Calculations with r2SCAN+rVV10 in the unnamed code supplied the distance to the site's neighbours and maximum atomic spin moment for the 12 point defects in crystals that contain indium listed here.

| crystal | crystal structure | defect | mean distance to neighbours (Å) | max. spin moment of an atom (μB) |
|---|---|---|---|---|
| AlIn3N4 | P-43m | Fe-doped, cell of 32 atoms | 1.98 | 3.609 |
| InSe | P6_3/mmc | 6.25% Re | 2.79 | 2.371 |
| InNi | CsCl type | 6.25% Co | 2.70 | 1.419 |
| InCuSe2 | I-42d | Ni-doped, cell of 32 atoms | 2.35 | 0.822 |
| CuInS2 | I-42d | W-doped, cell of 40 atoms | 2.31 | 0.598 |
| In2Si2O7 | C2/m | B-doped, cell of 44 atoms | 1.48 | 0.553 |
| In2Ge2O7 | Fd-3m | B-doped, cell of 44 atoms | 2.10 | 0.422 |
| InAlN2 | Cm | 16.7% Cd | 2.23 | 0.205 |
| GaInO3 | P6_3/mmc | 16.7% Pb | 2.33 | 0.198 |
| AlGaIn2O6 | R3 | Hg-doped, cell of 40 atoms | 2.23 | 0.192 |
| ScInO3 | R3c | Pb-doped, cell of 40 atoms | 2.34 | 0.157 |
| AlInP2 | P-4m2 | Pb-doped, cell of 32 atoms | 2.69 | 0.094 |

In this table, the maximum atomic spin moment and the distance to the site's neighbours show no clear relation to each other. The spread in maximum atomic spin moment is bounded by Pb-doped AlInP2, at 0.094 μB, and Fe-doped AlIn3N4, at 3.609 μB.